For 9 crystals of space group P-6m2 that contain carbon, the density of states near the Fermi level, formation energy and mean nearest-neighbour distance were calculated with r2SCAN in VASP 6.6.1. The results are given in the following table.

```
crystal    DOS within 0.2 eV of the Fermi level (states/eV per atom)  formation energy (eV/atom)  mean nearest-neighbour distance (Å)
TaVCN                                                           0.52                      −0.832                               2.0444
Fe4AsC2Cl                                                       0.47                       0.226                               2.1313
Ta2W3CN4                                                        0.36                      −0.496                               2.1875
Ta2MoCN2                                                        0.31                      −0.780                               2.1970
HfNbC2                                                          0.50                      −0.777                               2.2616
Ti4ZnSiC2                                                       0.42                      −0.775                               2.2728
Ti4AlGeC2                                                       0.37                      −0.873                               2.2877
Ti4ZnPbC2                                                       0.40                      −0.674                               2.3320
Ti4AlPbC2                                                       0.33                      −0.757                               2.3334
```

From these data, no systematic connection between formation energy and density of states near the Fermi level can be identified. Of the crystals in the table, Fe4AsC2Cl has the highest formation energy, at 0.226 eV/atom, and Ti4AlGeC2 has the lowest, at −0.873 eV/atom.